Computed mean nearest-neighbour distance and density of crystals of space group P4_2/mnm

The following values are calculated, not measured: mean nearest-neighbour distance and density for 14 crystals of space group P4_2/mnm, obtained with PET-OMat-S in UPET. Unlike the other columns, the mean atomic mass is taken from the formula rather than from any calculation.

```
crystal	mean nearest-neighbour distance (Å)	density (g/cm³)	mean atomic mass (u)
Ta	2.731	16.14	180.9
Tl3Fe	2.760	11.21	167.2
AlW2	2.571	14.14	131.6
ZnSe	2.462	4.82	72.2
Ga3Fe	2.379	6.85	66.3
Ta2PdO6	2.019	8.39	62.7
In2WO6	2.002	7.30	56.6
MoO2	2.020	5.91	42.6
GeO2	1.899	5.93	34.9
ZnF2	2.067	4.68	34.5
MnF2	2.148	3.73	31.0
VO2	1.906	4.46	27.6
AlN	1.877	3.07	20.5
Be	2.153	1.87	9.0
```

On the whole, the mean nearest-neighbour distance follows the mean atomic mass: where the mean atomic mass is higher, the mean nearest-neighbour distance is usually larger too. This does not hold for In2WO6 and Be. Although the mean atomic mass of In2WO6 is higher (56.6 u compared with 9.0 u), its mean nearest-neighbour distance is smaller (2.002 Å compared with 2.153 Å). At the upper end of the mean nearest-neighbour distance values is Tl3Fe with 2.760 Å. At the lower end is AlN with 1.877 Å.